## Calculated maximum shift of a host atom and outward shift of the neighbours for hydrogen vacancies

This table contains 11 hydrogen vacancies with their maximum shift of a host atom and outward shift of the neighbours, calculated with MACE-MPA-0 in MACE 0.3.16.

```
crystal    crystal structure                                                                               defect  max. shift of a host atom (Å)  mean outward shift of neighbours (Å)
Ti4H5                  P-42m                                            H vacancy (site 1 of 3), cell of 35 atoms                          0.064                                -0.035
La2H5               I4_1/amd                                           H vacancy (14-fold site), cell of 27 atoms                          0.088                                -0.034
Sr2H2BrCl               P4mm                                                          H vacancy, cell of 23 atoms                          0.101                                 0.097
NiH2SO5                 C2/c                                                          H vacancy, cell of 35 atoms                          0.106                                 0.090
NaH                rock salt                                                          H vacancy, cell of 31 atoms                          0.114                                 0.114
MgNiH2                P4/mmm                   H vacancy, +1% biaxial strain in the (001) plane, cell of 31 atoms                          0.129                                -0.021
RbH                rock salt                                                          H vacancy, cell of 31 atoms                          0.147                                 0.147
Th2AlH4               I4/mcm                                                          H vacancy, cell of 41 atoms                          0.154                                -0.153
MnHO2                 P2_1/c                                                          H vacancy, cell of 31 atoms                          0.208                                 0.207
Ba2CoH6O6             P2_1/c                                            H vacancy (site 1 of 3), cell of 29 atoms                          0.565                                 0.199
LiAlH4                  Cmm2  H vacancy (site 1 of 2), +0.75% biaxial strain in the (110) plane, cell of 47 atoms                          1.722                                 1.410
```

The largest value of maximum shift of a host atom belongs to the H vacancy in LiAlH4 (1.722 Å), the smallest to the H vacancy in Ti4H5 (0.064 Å). Crystals with a larger outward shift of the neighbours tend to have a larger maximum shift of a host atom. The tendency does not hold for the H vacancy in Sr2H2BrCl compared with the H vacancy in Th2AlH4. Although the H vacancy in Sr2H2BrCl has the larger outward shift of the neighbours (0.097 Å, against -0.153 Å for the H vacancy in Th2AlH4), its maximum shift of a host atom of 0.101 Å is smaller than the 0.154 Å of the H vacancy in Th2AlH4.